# Films that contain sulfur and their calculated minimum direct gap, electron affinity and ionisation energy

In the table below are the minimum direct gap, electron affinity and ionisation energy of 9 films that contain sulfur. These values were not taken from elsewhere but calculated by us with SCAN in VASP 6.6.1. Before these calculations, the crystal structures had been relaxed with r2SCAN.

```
crystal        crystal structure    film  minimum direct gap (eV)  electron affinity (eV)  ionisation energy (eV)
Zr2HfS6(0001)              P-3m1   8.7 Å                      1.0                   4.733                    5.70
InAgS2(010)               Pna2_1  12.3 Å                      1.4                   4.652                    6.05
CdS(10-10)              wurtzite  14.3 Å                      1.7                   4.496                    6.22
CdHgS2(11-20)                R3m   6.2 Å                      1.5                   4.422                    5.95
AgGaS2(110)                I-42d   8.2 Å                      2.2                   4.133                    6.22
TlS(101)                  I4/mcm   7.7 Å                      1.6                   3.764                    5.26
Zn2TeS(11-20)                R3m   4.0 Å                      3.0                   2.921                    5.96
RbKS3(100)                Cmc2_1   7.4 Å                      2.0                   2.730                    4.74
SrS(110)               rock salt  16.9 Å                      2.5                   1.804                    4.29
```

The largest electron affinity in the table belongs to Zr2HfS6(0001) (4.733 eV), and the smallest to SrS(110) (1.804 eV). The table suggests that a larger electron affinity goes, more often than not, with a smaller minimum direct gap. Against this trend, CdS(10-10) combines a larger electron affinity than CdHgS2(11-20) (4.496 eV versus 4.422 eV) with a minimum direct gap that is larger (1.7 eV versus 1.5 eV).